For 17 point defects in crystals that contain gallium, the table gives outward shift of the neighbours and defect formation energy as calculated with PBEsol in GPAW 26.7.0.

```
crystal       crystal structure                                                                 defect  mean outward shift of neighbours (Å)  defect formation energy (eV)
LiGa2Ir                  I4/mmm  Ir vacancy, +1.5% biaxial strain in the (001) plane, cell of 31 atoms                                 0.018                           2.0
KGa3                      I-4m2                             K vacancy (19-fold site), cell of 23 atoms                                -0.075                           1.0
Ga2AsP                      R3m                                            P vacancy, cell of 27 atoms                                -0.230                           3.4
Al3Ga4As7                   R3m                             Ga vacancy (site 3 of 4), cell of 41 atoms                                -0.261                           3.3
AlGaTe2                       –              Ga-on-Te antisite (next to 3 Ga), sheet, cell of 36 atoms                                 0.102                           2.2
Al3Ga2As5                   R3m                      Al-on-Ga antisite (site 1 of 2), cell of 30 atoms                                -0.005                          -0.3
Ga6SbAs5                     Cm                             As vacancy (site 5 of 5), cell of 23 atoms                                -0.158                           2.8
Ga6Te3SeS2                    –                              Te-on-S antisite, sheet, cell of 36 atoms                                 0.102                           0.4
GaAs                   wurtzite                                    Ga-on-As antisite, cell of 36 atoms                                -0.012                           2.5
Zr2GaBiTe2                P-4m2                                    Ga-on-Te antisite, cell of 24 atoms                                -0.023                           1.5
LiGaTe2                   P-4m2                                           Ga vacancy, cell of 31 atoms                                -0.382                           3.2
Mn3Ga                    I4/mmm                                           Ga vacancy, cell of 31 atoms                                -0.071                           3.1
YScTa2Ga4As4               C222                            As vacancy (14-fold site), cell of 23 atoms                                -0.051                           1.9
Ti2Ga                  P6_3/mmc                            Ti vacancy (11-fold site), cell of 35 atoms                                -0.059                           2.0
Ga3InAs4                   Amm2                   As vacancy (next to 3 Ga and 1 In), cell of 31 atoms                                -0.203                           2.4
LaLu2Ga4In5                Pmm2                      La-on-In antisite (site 5 of 5), cell of 24 atoms                                 0.056                           0.7
Li2Ga2SiGe                P-4m2                                    Ga-on-Si antisite, cell of 24 atoms                                -0.004                          -0.3
```

The outward shift of the neighbours mostly falls as the defect formation energy rises: a higher defect formation energy tends to mean a smaller outward shift of the neighbours. The Ga-on-Te antisite in AlGaTe2 and the K vacancy in KGa3 run against this: the Ga-on-Te antisite in AlGaTe2 has the higher defect formation energy (2.2 eV against 1.0 eV), yet its outward shift of the neighbours is larger (0.102 Å against -0.075 Å). Defect energies are for neutral defects, with atoms exchanged with the pure elements.